### Crystals that contain selenium: mean nearest-neighbour distance and density

We calculate the mean nearest-neighbour distance and density of 6 crystals that contain selenium with optB88-vdW, running CP2K 2026.2, and collect the results in this table. The mean atomic mass column needs only the formula of each crystal, not a calculation.

| crystal | structure | mean nearest-neighbour distance (Å) | density (g/cm³) | mean atomic mass (u) |
|---|---|---|---|---|
| Sn5Te2SeS2 | I4mm | 2.8544 | 5.335 | 99 |
| WMoSe6 | P4/mmm | 2.4733 | 5.124 | 94 |
| Zr2WSnSe8 | P3m1 | 2.6869 | 6.145 | 93 |
| RuSe2 | P6_3/mmc | 2.5300 | 6.753 | 86 |
| MoSe2 | R3m | 2.5648 | 6.527 | 85 |
| GeSnSeS3 | P3m1 | 2.5757 | 4.429 | 61 |

Sn5Te2SeS2 has the largest mean nearest-neighbour distance in the table, at 2.8544 Å, and WMoSe6 has the smallest, at 2.4733 Å. The mean atomic mass and the mean nearest-neighbour distance show no clear relation in this table.